Formation energy, density and volume per atom in crystals of four elements

None of the numbers in this table were measured. They are the formation energy, density and volume per atom of 8 crystals of four elements, computed with r2SCAN in the unnamed code.

| crystal | formation energy (eV/atom) | density (g/cm³) | volume per atom (Å³) |
|---|---|---|---|
| TaRuCN (P3m1) | -0.203 | 11.80 | 10.83 |
| Ta2Bi3N3O4 (I-4m2) | -0.991 | 11.02 | 13.74 |
| NbGaRhRu (P4mm) | -0.499 | 10.38 | 14.66 |
| ZrHfSiGe (Pmma) | -0.533 | 8.31 | 18.51 |
| TaNb3P3N (Pm) | -0.964 | 8.01 | 14.68 |
| Sr2HfPbO6 (I4/m) | -2.772 | 7.70 | 14.16 |
| LiIn2CuSe4 (I-4) | -0.801 | 5.05 | 25.34 |
| Al2InB2N5 (R3m) | -0.684 | 4.53 | 9.55 |

The density does not appear to follow the volume per atom in any clear way for this set of crystals. Density is nothing more than the mean atomic mass divided by the volume per atom. For masses in u and volumes in Å³, the conversion to g/cm³ is a multiplication by 1.6605. Of all the crystals in the table, LiIn2CuSe4 has the largest volume per atom, at 25.34 Å³, and Al2InB2N5 has the smallest, at 9.55 Å³.